Here you will find 20 films with (010) faces with their surface energy, minimum direct gap and mean nearest-neighbour distance, each value calculated using LDA as implemented in GPAW.

```
crystal           crystal structure    film  surface energy (J/m²)  minimum direct gap (eV)  mean nearest-neighbour distance (Å)
GeSnS2(010)                      Cm   7.7 Å                   0.34                     0.81                                2.475
Bi3SbTe4S2(010)                  Cm   4.2 Å                   0.36                     1.08                                2.650
GeSe2(010)                     Fdd2   9.7 Å                   0.41                     1.30                                2.362
ZnCd2SeS2(010)                   Cm   4.0 Å                   0.44                     2.08                                2.310
Sc2GeTe3Se(010)                Imm2   8.6 Å                   0.46                     0.64                                2.670
Bi3SbTe5Se(010)                  Cm   8.6 Å                   0.50                     0.41                                2.817
AlIn3As4(010)                    Cm   4.2 Å                   0.59                     1.65                                2.480
Ga2S3(010)                       Cc   9.5 Å                   0.62                     1.86                                2.230
Ga3AlAs4(010)                    Cm   4.0 Å                   0.65                     1.79                                2.382
In3As2P(010)                   Imm2   6.3 Å                   0.70                     0.96                                2.556
MgZn2S3(010)                     Cm   5.7 Å                   0.71                     2.51                                2.267
AlGa2In2As5(010)                 Cm   8.2 Å                   0.72                     1.16                                2.460
GaAlAs2(010)                     Cm  11.9 Å                   0.77                     1.50                                2.418
BaZn2As2(010)                  Pnma   6.3 Å                   0.79                     0.63                                2.571
Al2In2As3P(010)                  Cm   6.1 Å                   0.80                     0.46                                2.436
Pt3Se4S2(010)                    Cm   3.7 Å                   0.82                     0.40                                2.284
YTaO4(010)                     P2/c   5.4 Å                   0.89                     4.71                                1.921
Al2GaP3(010)                   Imm2  11.7 Å                   1.12                     1.69                                2.333
Hf3TiO8(010)                   Immm  10.0 Å                   1.36                     2.30                                1.944
SiGeN2O(010)                     Cc   8.4 Å                   2.08                     2.36                                1.682
```

The minimum direct gap spans a range from 0.40 eV for Pt3Se4S2(010) up to 4.71 eV for YTaO4(010), which mark the smallest and largest values in the set. The minimum direct gap mostly runs against the mean nearest-neighbour distance. Crystals whose mean nearest-neighbour distance is larger generally show a smaller minimum direct gap.

Compare AlIn3As4(010) with Pt3Se4S2(010). The mean nearest-neighbour distance is 2.480 Å for AlIn3As4(010) and 2.284 Å for Pt3Se4S2(010), so AlIn3As4(010) has the larger mean nearest-neighbour distance. Even so, its minimum direct gap is larger: 1.65 eV against 0.40 eV. There is also an exception in Bi3SbTe4S2(010) relative to Al2In2As3P(010). Its mean nearest-neighbour distance of 2.650 Å is larger than the 2.436 Å of Al2In2As3P(010), but its minimum direct gap of 1.08 eV is larger than Al2In2As3P(010)'s 0.46 eV. If you separate out the 3 crystals that contain oxygen, their mean minimum direct gap comes to 3.12 eV. The remaining crystals have a mean of 1.23 eV.